For 9 films with (11-20) faces we ran SevenNet-0 calculations in SevenNet. The table shows the resulting surface energy and mean nearest-neighbour distance.

```
crystal            crystal structure    film  surface energy (J/m²)  mean nearest-neighbour distance (Å)
MgSiN2(11-20)                   P3m1   9.3 Å                   0.88                                 1.78
ZrTiInN(11-20)                 P-6m2   4.8 Å                   1.46                                 2.31
AlP(11-20)                  wurtzite   5.8 Å                   0.78                                 2.34
Ga2SbP(11-20)                   P3m1   6.1 Å                   0.38                                 2.43
Mg2ZnCdS4(11-20)                R-3m   5.5 Å                   0.79                                 2.45
AlIn2AsP2(11-20)                P3m1  10.4 Å                   0.55                                 2.47
Ga5Sb2As2P(11-20)                R3m   8.2 Å                   0.42                                 2.48
SnPb2SeS2(11-20)                P3m1   6.4 Å                   0.31                                 2.69
Li5Al4(11-20)                  P-3m1   8.9 Å                   0.72                                 2.71
```

Crystals with a higher surface energy tend to have a smaller mean nearest-neighbour distance, though not in every case. The tendency does not hold for Li5Al4(11-20) and Ga2SbP(11-20). The surface energy of Li5Al4(11-20) is 0.72 J/m² and that of Ga2SbP(11-20) is 0.38 J/m², but the mean nearest-neighbour distance of Li5Al4(11-20) (2.71 Å) is larger than that of Ga2SbP(11-20) (2.43 Å). The mean surface energy is 0.53 J/m² for the 4 crystals that contain phosphorus and 0.83 J/m² for all others.